# Density, band gap, lattice parameter b and volume per atom for crystals of space group Ama2

The table below lists the density, band gap, lattice parameter b and volume per atom of 10 crystals of space group Ama2, calculated with HSE06 in VASP 6.6.1.

```
crystal,density (g/cm³),band gap (eV),b (Å),volume per atom (Å³)
Cu2HgSnTe4,6.5,0.5,8.8282,30.367
CdCu2SiTe4,5.7,1.2,8.6650,28.437
Zn2AlCuTe4,5.4,1.5,8.6062,28.313
MgAg2SnTe4,5.3,0.8,9.1772,33.728
AlCuTe2,5.2,0.7,8.5627,27.691
MgGa2SiAs4,4.4,0.8,8.0302,23.204
Zn2GaAgS4,4.3,1.5,7.7510,20.890
ZnCu2GeS4,4.3,1.7,7.5586,18.857
ZnBeGeSnP4,4.1,0.7,7.6513,19.949
Mg2AlAgS4,2.9,2.5,7.8726,22.053
```

The ranking by lattice parameter b matches the ranking by volume per atom for every crystal listed. Of the crystals listed, MgAg2SnTe4 has the largest lattice parameter b, at 9.1772 Å, while ZnCu2GeS4 has the smallest, at 7.5586 Å. The 5 crystals that contain tellurium have a mean lattice parameter b of 8.7679 Å, against 7.7727 Å for the others.